Lattice parameter a and band gap across a set of crystals of space group C222 that contain oxygen

The table covers 11 crystals of space group C222 that contain oxygen. For each one it lists the lattice parameter a and band gap, as calculated in VASP 6.6.1 with PBEsol.

\begin{tabular}{lrr}
\hline
crystal & a (Å) & band gap (eV) \\
\hline
La4Te2SO3 & 5.961 & 1.85 \\
Ti2NbO6 & 5.785 & 0.00 \\
HfW3O8 & 5.636 & 0.00 \\
NbMo3O8 & 5.559 & 0.00 \\
Ti2NbWO8 & 5.555 & 0.00 \\
Hf3VO8 & 5.527 & 0.00 \\
Ti3NbO8 & 5.426 & 0.00 \\
TiGe2O6 & 5.412 & 4.10 \\
HfTiV2O8 & 5.349 & 0.00 \\
TiV3O8 & 5.291 & 0.00 \\
HfSi2O6 & 5.188 & 4.96 \\
\hline
\end{tabular}

The lattice parameter a runs from 5.188 Å for HfSi2O6 up to 5.961 Å for La4Te2SO3. The lattice parameter a and the band gap of these crystals do not follow each other in any clear way. With 5.426 Å and 5.412 Å, Ti3NbO8 and TiGe2O6 are almost equal in lattice parameter a, yet the band gap is 0.00 eV for Ti3NbO8 and 4.10 eV for TiGe2O6.